The table lists change in volume per atom and distance to the site's neighbours for 15 cerium-doped crystals, calculated at the MACE-MPA-0 level with MACE.

```
crystal     crystal structure                      defect  change in volume (%)  mean distance to neighbours (Å)
Sc2AlInO6                  R3  Ce-doped, cell of 40 atoms                  2.29                             2.26
Y2O3                     Ia-3  Ce-doped, cell of 40 atoms                  0.51                             2.30
Ge3N4                  P6_3/m  Ce-doped, cell of 28 atoms                  4.98                             2.16
Al3GaO6                    R3  Ce-doped, cell of 40 atoms                  4.24                             2.28
Si5GeN8                   I-4  Ce-doped, cell of 28 atoms                  6.06                             2.21
Si2GeSn3N8                 Pm  Ce-doped, cell of 28 atoms                  1.60                             2.21
Nb                        bcc  Ce-doped, cell of 32 atoms                  0.46                             2.89
Ta2O5                    C2/c  Ce-doped, cell of 42 atoms                  3.01                             2.24
Si3N4                   Fd-3m  Ce-doped, cell of 28 atoms                  7.16                             2.20
Si2GeN4                    Pm  Ce-doped, cell of 28 atoms                  6.90                             2.12
SrTiO3                 I4/mcm  Ce-doped, cell of 40 atoms                  4.06                             2.17
La2O3                   P-3m1  Ce-doped, cell of 30 atoms                 -0.98                             2.47
LaC2                   I4/mmm  Ce-doped, cell of 24 atoms                 -1.29                             2.77
HfO2                 P4_2/nmc  Ce-doped, cell of 24 atoms                  2.83                             2.26
La2Ti2O7               Cmc2_1  Ce-doped, cell of 44 atoms                 -0.19                             2.43
```

The distances to the site's neighbours span 2.12 Å (Ce-doped Si2GeN4) to 2.89 Å (Ce-doped Nb). Crystals with a larger change in volume per atom mostly have a smaller distance to the site's neighbours, though not without exception. The tendency does not hold for Ce-doped Al3GaO6 and Ce-doped Si2GeSn3N8. With a larger change in volume per atom (4.24 % against 1.60 %), Ce-doped Al3GaO6 still has a larger distance to the site's neighbours (2.28 Å against 2.21 Å). The 3 crystals that contain lanthanum have a mean distance to the site's neighbours of 2.56 Å, the others one of 2.27 Å.